**Crystals of two elements: maximum atomic spin moment and degree of spin polarisation near the Fermi level**

This table covers 9 crystals of two elements. Their maximum atomic spin moment and degree of spin polarisation near the Fermi level were calculated with revTPSS using VASP. Relaxed structures served as input, obtained beforehand with PBE. The column of mean atomic masses is taken from the formulas and not from the calculations.

```
crystal    structure  mean atomic mass (u)  max. spin moment of an atom (μB)  degree of spin polarisation (%)
Fe5Pd          P-3m1                  64.3                               2.8                               63
FeNi2           Cmmm                  57.7                               2.8                               60
FeCo            R-3m                  57.4                               2.6                               68
FeSe       NiAs type                  67.4                               2.4                               42
MnFe2      CdI2 type                  55.5                               2.1                               52
Co3Cu5          P2/m                  61.8                               1.8                               53
Co4N           P-43m                  49.9                               1.2                               39
Co2Mo    cubic Laves                  71.3                               1.2                               29
CuRh            Pmma                  83.2                               0.7                               23
```

A mean maximum atomic spin moment of 2.5 μB holds for the 5 crystals that contain iron. For the remaining crystals it is 1.2 μB. Crystals with a higher degree of spin polarisation near the Fermi level tend to have a larger maximum atomic spin moment as well. Against the trend, Co3Cu5 combines a higher degree of spin polarisation near the Fermi level than FeSe (53 % versus 42 %) with a smaller maximum atomic spin moment (1.8 μB versus 2.4 μB).